## Results for crystals of space group R-3m that contain platinum: density of states near the Fermi level, maximum atomic spin moment and degree of spin polarisation near the Fermi level

Calculations with PBE in VASP 6.6.1 gave the density of states near the Fermi level, maximum atomic spin moment and degree of spin polarisation near the Fermi level of 8 crystals of space group R-3m that contain platinum, which are listed in the table. Structure relaxation had been done earlier with PBEsol.

| crystal | DOS within 0.2 eV of the Fermi level (states/eV per atom) | max. spin moment of an atom (μB) | degree of spin polarisation (%) |
|---|---|---|---|
| Co3PtSiS2 | 0.724 | 0.726 | 1.61 |
| Fe2Ni2Pt | 0.831 | 2.706 | 58.16 |
| CeMg4Ag2Pt | 1.552 | 0.873 | 63.81 |
| CoPd6Pt | 1.260 | 2.179 | 22.59 |
| MnFeCo3Pt3 | 1.001 | 3.074 | 40.86 |
| NiPt | 1.403 | 0.765 | 63.26 |
| FePt | 0.746 | 2.841 | 50.16 |
| CoNi6Pt | 1.478 | 1.928 | 61.49 |

The highest density of states near the Fermi level in the table belonged to CeMg4Ag2Pt (1.552 states/eV per atom), the lowest to Co3PtSiS2 (0.724 states/eV per atom). Crystals with a higher density of states near the Fermi level mostly had a higher degree of spin polarisation near the Fermi level as well.

An exception appeared between CoPd6Pt and Fe2Ni2Pt. The density of states near the Fermi level was 1.260 states/eV per atom for CoPd6Pt and 0.831 states/eV per atom for Fe2Ni2Pt, but the degree of spin polarisation near the Fermi level was 22.59 % and 58.16 %, so the degree of spin polarisation near the Fermi level of CoPd6Pt was lower. For the 3 entries that contain iron, the mean density of states near the Fermi level came to 0.859 states/eV per atom. For the others it came to 1.283 states/eV per atom.